I ran PBEsol calculations in GPAW for 18 crystals that contain cadmium, and the table collects the resulting volume per atom and formation energy.

```
crystal               volume per atom (Å³)  formation energy (eV/atom)
MgCd2Pb (P6_3/mmc)                  25.832                      0.1391
AlCd (R-3m)                         18.828                      0.1012
Al3Ga3Cd2 (P-4m2)                   18.350                      0.0865
CdTe4S (Pmn2_1)                     30.649                      0.0758
MnCdTe2 (Pmmm)                      24.936                     −0.0554
CdAu3P6 (C2)                        19.143                     −0.0670
Mg2CdBi2 (P-3m1)                    28.090                     −0.0771
Cd4AuRh (I422)                      19.687                     −0.1338
Ca2Cd6SiGe (P4mm)                   22.745                     −0.1782
Cd2Pt (antifluorite)                21.020                     −0.1786
CdAu (Pmma)                         18.215                     −0.2068
Cd5HgSe6 (P-3m1)                    22.359                     −0.4077
MgCd3Te4 (Cm)                       33.737                     −0.4849
Ga2CdSe4 (I-4)                      25.340                     −0.5927
MgCd2HgS4 (Cm)                      24.321                     −0.7292
Mg2ZnCdSeS3 (Amm2)                  22.960                     −1.0042
Zn3CdO4 (Pm)                        12.753                     −1.3268
CaCd3O4 (Pm-3m)                     13.016                     −1.5650
```

I could not see any consistent connection between the volumes per atom and the formation energies in this set. Of all the entries, MgCd2Pb comes out with the highest formation energy (0.1391 eV/atom) and CaCd3O4 with the lowest (−1.5650 eV/atom).